**Calculated density of states near the Fermi level, minimum optical phonon frequency, maximum zone-centre phonon frequency without LO shift and mean nearest-neighbour distance for crystals of space group P-6m2**

The values in the table were obtained from PBEsol calculations in VASP 6.6.1 and cover the density of states near the Fermi level, minimum optical phonon frequency, maximum zone-centre phonon frequency without LO shift and mean nearest-neighbour distance of 9 crystals of space group P-6m2.

```
crystal	DOS within 0.2 eV of the Fermi level (states/eV per atom)	min. optical phonon at Γ (cm⁻¹)	max. phonon at Γ, no LO shift (cm⁻¹)	mean nearest-neighbour distance (Å)
TaNb4N5	0.100	103.6	622	2.214
Cu3Ag3Sn2	0.263	56.3	193	2.770
TiNbAlC	0.349	89.9	659	2.303
TiMoC2	0.397	287.2	709	2.061
TiNbCN	0.452	253.4	701	2.071
In2Ni3Sn	0.514	78.8	253	2.604
Pt3Ru3W2	0.648	94.6	234	2.703
Co3Cu	0.979	92.0	303	2.423
NiRu2Mo	1.314	107.7	249	2.580
```

On the whole, the maximum zone-centre phonon frequency without LO shift was lower where the mean nearest-neighbour distance was larger, although the tendency was not strict. Against this tendency, TiNbAlC had a larger mean nearest-neighbour distance than TaNb4N5 (2.303 Å against 2.214 Å) but a maximum zone-centre phonon frequency without LO shift that was higher (659 cm⁻¹ against 622 cm⁻¹).